For 12 crystals that contain iron, the formation energy and mean nearest-neighbour distance were calculated with PBE. The calculations were performed with VASP, and the results are collected in the table. The column for the mean atomic mass contains no calculated results, since this quantity is determined by the formula.

| crystal | formation energy (eV/atom) | mean atomic mass (u) | mean nearest-neighbour distance (Å) |
|---|---|---|---|
| FeSi2 (P4/mmm) | −0.3862 | 37.3 | 2.35 |
| Fe2SeS (P2_1/m) | −0.1662 | 55.7 | 2.33 |
| FeCo2Se4 (C2/m) | −0.2730 | 69.9 | 2.39 |
| La2AlFeO6 (P4/mmm) | −2.8250 | 45.7 | 2.06 |
| NbFe3 (Fm-3m) | −0.0712 | 65.1 | 2.55 |
| ZrHfAlFe (F-43m) | 0.0184 | 88.1 | 2.80 |
| MnFe2Ni3 (P4/mmm) | −0.0219 | 57.1 | 2.50 |
| YScFe2O6 (P-3m1) | −2.3330 | 34.2 | 1.99 |
| CrFeN2 (P3m1) | −0.1995 | 34.0 | 1.86 |
| GaFe3 (Cu3Au type) | −0.1325 | 59.3 | 2.59 |
| Fe2Co3Pd3 (Pmmm) | 0.0007 | 76.0 | 2.58 |
| FeB (I4_1/amd) | −0.3814 | 33.3 | 1.97 |

In general, a larger mean nearest-neighbour distance is accompanied by a higher formation energy. One deviation from the trend is found when FeSi2 is compared with CrFeN2: with a larger mean nearest-neighbour distance (2.35 Å against 1.86 Å), FeSi2 nevertheless has a formation energy that is lower (−0.3862 eV/atom against −0.1995 eV/atom).